Calculated defect formation energy and outward shift of the neighbours of point defects in crystals that contain indium

The values in the table were not taken from experiment but calculated with PBEsol in the unnamed code: they gave the defect formation energy and outward shift of the neighbours of 13 point defects in crystals that contain indium.

<table>
<tr><th>crystal</th><th>crystal structure</th><th>defect</th><th>defect formation energy (eV)</th><th>mean outward shift of neighbours (Å)</th></tr>
<tr><td>AlGa3In4N8</td><td>Cm</td><td>Ga vacancy (site 3 of 3), cell of 31 atoms</td><td>7.545</td><td>0.263</td></tr>
<tr><td>Y3ScAl4In4N12</td><td>P3m1</td><td>In vacancy (site 1 of 2), cell of 23 atoms</td><td>4.770</td><td>0.106</td></tr>
<tr><td>Al2In5P5N2</td><td>Imm2</td><td>Al vacancy (next to 4 P), cell of 27 atoms</td><td>4.106</td><td>-0.480</td></tr>
<tr><td>In5As2P2N</td><td>R3m</td><td>In vacancy (site 2 of 5), cell of 29 atoms</td><td>2.831</td><td>0.530</td></tr>
<tr><td>GaInAs2</td><td>P3m1</td><td>As vacancy (site 3 of 6), cell of 47 atoms</td><td>2.543</td><td>-0.267</td></tr>
<tr><td>Ga2In3As5</td><td>R3m</td><td>As vacancy (site 4 of 5), cell of 39 atoms</td><td>2.485</td><td>-0.262</td></tr>
<tr><td>InCuSe2</td><td>I-42d</td><td>In vacancy, cell of 31 atoms</td><td>2.299</td><td>-0.199</td></tr>
<tr><td>AlIn2As2P</td><td>Imm2</td><td>As-on-Al antisite, cell of 30 atoms</td><td>2.092</td><td>0.109</td></tr>
<tr><td>In7Te10</td><td>R32</td><td>In vacancy (site 3 of 3), cell of 33 atoms</td><td>1.933</td><td>-0.052</td></tr>
<tr><td>Ga4In2Sb3P3</td><td>Pmm2</td><td>Sb-on-In antisite, cell of 24 atoms</td><td>1.455</td><td>0.117</td></tr>
<tr><td>Al4In4Sb5As3</td><td>R3m</td><td>As-on-Al antisite (next to 4 Sb), cell of 48 atoms</td><td>1.441</td><td>0.102</td></tr>
<tr><td>GaInSbAs</td><td>P3m1</td><td>In-on-Ga antisite, cell of 36 atoms</td><td>0.233</td><td>0.132</td></tr>
<tr><td>Al2InAs2P</td><td>P3m1</td><td>P-on-As antisite (next to 3 Al and 1 In), cell of 54 atoms</td><td>-0.145</td><td>-0.062</td></tr>
</table>

At one end of the range stood the Ga vacancy in AlGa3In4N8, with a defect formation energy of 7.545 eV, the highest defect formation energy in the table. At the other end stood the P-on-As antisite in Al2InAs2P, with -0.145 eV. Sorting the crystals by defect formation energy left their outward shift of the neighbours values in no recognisable order.

The defects carried no charge. Their energies assumed that atoms were exchanged with the pure elements.